The table below lists the formation energy and mean nearest-neighbour distance of 13 crystals that contain nitrogen. All values were calculated with PBE in VASP 6.6.1.

| crystal | structure | formation energy (eV/atom) | mean nearest-neighbour distance (Å) |
|---|---|---|---|
| Hf3TaN4 | R-3m | -1.5353 | 2.2477 |
| Na4PNCl2 | P3m1 | -0.9236 | 2.4910 |
| ZrHf2NbN4 | Pmm2 | -1.5836 | 2.2340 |
| YIn4N5 | Immm | -0.1004 | 2.3481 |
| Y3AlN4 | R-3m | -1.4473 | 2.3416 |
| Sc3TiN4 | Pm-3m | -1.8565 | 2.2215 |
| YAl2Ga4SbN8 | I-4m2 | -0.4764 | 1.9889 |
| Nb2VN3 | P-3m1 | -0.9738 | 2.1476 |
| GaBPN | R3m | -0.4228 | 1.7801 |
| ZrN | rock salt | -1.7610 | 2.2978 |
| NbMo7N8 | P3m1 | -0.5074 | 2.1642 |
| HfTaN2 | P4/mmm | -1.2976 | 2.2370 |
| Al3As2N | P3m1 | -0.4052 | 2.1933 |

Of all crystals in the table, YIn4N5 has the highest formation energy, at -0.1004 eV/atom, and Sc3TiN4 the lowest, at -1.8565 eV/atom. Between the formation energy and the mean nearest-neighbour distance, no consistent trend can be seen here. Averaged over the 3 crystals that contain hafnium, the formation energy is -1.4722 eV/atom, and over the remaining ones it is -0.8874 eV/atom.